Crystals that contain silicon compared by minimum direct gap, Debye temperature, longitudinal speed of sound and density

This table covers 15 crystals that contain silicon. It shows minimum direct gap, Debye temperature, longitudinal speed of sound and density. Each value is an r2SCAN result from GPAW.

```
crystal	structure	minimum direct gap (eV)	elastic Debye temperature (K)	longitudinal speed of sound (km/s)	density (g/cm³)
ZnAg2SiS4	I-4	2.242	263.34	4.686	4.4
HfPtSi	half-Heusler	2.432	309.88	4.755	11.9
ZnSiSbAs	I2_12_12_1	0.713	327.03	4.918	5.0
SiSn	P-6m2	0.405	334.50	5.142	4.5
SiSn	wurtzite	0.456	336.99	5.167	4.5
ZnSiAs2	I-42d	1.427	383.89	5.519	4.7
SiGe7	P-43m	0.765	394.03	5.523	4.9
Li2ZnSiS4	I-4	3.905	377.18	5.625	2.5
ZnCu2SiS4	I-4	2.032	391.41	5.844	4.0
LiGaSi	half-Heusler	1.524	499.91	6.264	3.4
Si5Ge3	P-43m	0.708	507.16	7.006	3.5
MgSiP2	I-42d	1.626	490.17	7.530	2.3
Si3Ge	Cmcm	0.768	548.41	7.584	3.1
Si11Ge	Pmm2	0.882	614.74	8.449	2.6
SiC	P-6m2	3.195	1107.73	11.939	3.0
```

SiC has the highest Debye temperature in the table, at 1107.73 K. ZnAg2SiS4 has the lowest Debye temperature, at 263.34 K. In most cases, the Debye temperature is higher when the longitudinal speed of sound is higher. This is a tendency, not a law. Take Li2ZnSiS4 and ZnSiAs2. Li2ZnSiS4 has the higher longitudinal speed of sound, 5.625 km/s against 5.519 km/s. But its Debye temperature is lower, 377.18 K against 383.89 K.